For 8 crystals of space group Fmm2 that contain gold, the table gives the lattice parameter b, band gap and mean nearest-neighbour distance that PBE calculations in GPAW 26.7.0 yield.

```
crystal        b (Å)  band gap (eV)  mean nearest-neighbour distance (Å)
GaTl3Au2       9.234          0.000                                 2.93
Ga3TlAu2       9.364          0.000                                 2.76
K2Au2I3F3     11.314          0.353                                 2.37
K2Au2I3Cl3    11.496          0.529                                 2.67
Rb2Au2I3Cl3   11.603          0.553                                 2.74
Cs2Au2Br3Cl3  11.693          0.861                                 2.72
K2Au2I3Br3    11.783          0.546                                 2.77
Cs2AgAuI3Cl3  12.513          0.913                                 2.82
```

The smallest lattice parameter b belongs to GaTl3Au2 (9.234 Å), the largest lattice parameter b to Cs2AgAuI3Cl3 (12.513 Å). As a rule, the band gap is larger where the lattice parameter b is larger.

Compare K2Au2I3Br3 with Rb2Au2I3Cl3: the lattice parameter b is 11.783 Å for K2Au2I3Br3 and 11.603 Å for Rb2Au2I3Cl3, while the band gap is 0.546 eV and 0.553 eV. So the crystal with the larger lattice parameter b here has the smaller band gap. If we average over the 5 crystals that contain iodine, we obtain a lattice parameter b of 11.742 Å. The remaining crystals give 10.097 Å. The series K2Au2I3F3 11.314 Å, K2Au2I3Cl3 11.496 Å, K2Au2I3Br3 11.783 Å replaces one element by heavier members of its group, and the lattice parameter b rises at every step.